## Change in volume per atom, density of states near the Fermi level and distance to the site's neighbours for a set of platinum-doped crystals

The change in volume per atom, density of states near the Fermi level and distance to the site's neighbours of 12 platinum-doped crystals are given in the table below. None of these values is measured: each was calculated with HSE06 in the unnamed code.

| crystal | crystal structure | defect | change in volume (%) | DOS within 0.4 eV of the Fermi level (states/eV per atom) | mean distance to neighbours (Å) |
|---|---|---|---|---|---|
| Cu3Au | Cu3Au type | Pt-doped, cell of 32 atoms | -0.9 | 0.210 | 2.6367 |
| Ta3Au | Pm-3n | Pt-doped, cell of 32 atoms | -0.3 | 0.856 | 2.8923 |
| W | bcc | Pt-doped, cell of 32 atoms | 0.0 | 0.373 | 2.7707 |
| In7Pd3 | Im-3m | Pt-doped, cell of 40 atoms | 0.0 | 0.189 | 2.8032 |
| Ir3W | P6_3/mmc | Pt-doped, cell of 24 atoms | 0.3 | 0.452 | 2.7409 |
| IrGe4 | P3_121 | Pt-doped, cell of 30 atoms | 0.3 | 0.161 | 2.5987 |
| PdTe2 | CdI2 type | Pt-doped, cell of 27 atoms | 0.4 | 0.350 | 2.6812 |
| WSi2 | I4/mmm | Pt-doped, cell of 48 atoms | 0.5 | 0.085 | 2.6416 |
| MoP | WC type | Pt-doped, cell of 36 atoms | 0.6 | 0.277 | 2.4884 |
| MnNi3 | Cu3Au type | Pt-doped, cell of 32 atoms | 1.7 | 0.373 | 2.5967 |
| HfN | rock salt | Pt-doped, cell of 32 atoms | 1.8 | 0.240 | 2.4296 |
| AlCo2Si2 | P-3m1 | Pt-doped, cell of 30 atoms | 2.4 | 0.204 | 2.5517 |

- Crystals whose change in volume per atom is larger mostly turn out to have a smaller distance to the site's neighbours.
- Pt-doped Ir3W goes against this. Its change in volume per atom is larger than that of Pt-doped Cu3Au (0.3 % against -0.9 %), yet its distance to the site's neighbours is larger (2.7409 Å against 2.6367 Å).
- Of the crystals in the table, Pt-doped Ta3Au has the largest distance to the site's neighbours (2.8923 Å) and Pt-doped HfN has the smallest distance to the site's neighbours (2.4296 Å).